Calculated density and volume per atom of crystals that contain selenium

In this table you will find 12 crystals that contain selenium. I computed their density and volume per atom with PBEsol, running Quantum ESPRESSO 7.5. I have included the mean atomic mass, but it was not calculated in the same sense as the other columns. It comes from the formula alone.

| crystal | structure | density (g/cm³) | mean atomic mass (u) | volume per atom (Å³) |
|---|---|---|---|---|
| Se2C | Ima2 | 4.0 | 57 | 23.4 |
| NaLiIn2Se4 | I-4 | 4.2 | 72 | 28.2 |
| BaBeSe2 | P3m1 | 4.4 | 76 | 28.4 |
| Sc2GaInSe6 | P-6m2 | 4.9 | 75 | 25.2 |
| Al2CuAgSe4 | I-4 | 5.0 | 68 | 22.6 |
| MnCdSe2 | P3m1 | 5.1 | 81 | 26.3 |
| ZnSe | R3m | 5.4 | 72 | 22.3 |
| PbSeO3 | P2_1/m | 7.1 | 67 | 15.6 |
| In2TeSe | P4/mmm | 7.2 | 109 | 25.0 |
| Mn5CdSe | P4/mmm | 7.8 | 67 | 14.2 |
| Hg5Te4Se | I-4m2 | 7.9 | 159 | 33.6 |
| Pb4SeS3 | Cmmm | 7.9 | 125 | 26.3 |

If we sort the table by volume per atom, Mn5CdSe comes at one end with 14.2 Å³ and Hg5Te4Se at the other with 33.6 Å³. Where the mean atomic mass is higher, the volume per atom is mostly larger as well. Compare In2TeSe and NaLiIn2Se4. The mean atomic mass is 109 u for In2TeSe and 72 u for NaLiIn2Se4, the volume per atom 25.0 Å³ and 28.2 Å³. Here the crystal with the higher mean atomic mass has the smaller volume per atom, contrary to the trend. Likewise, Pb4SeS3 has a higher mean atomic mass than BaBeSe2, at 125 u compared with 76 u, while its volume per atom, 26.3 Å³, is smaller than that of BaBeSe2, which is 28.4 Å³. The mean atomic mass hardly separates Al2CuAgSe4 from Mn5CdSe, at 68 u and 67 u, while the volume per atom does, at 22.6 Å³ and 14.2 Å³.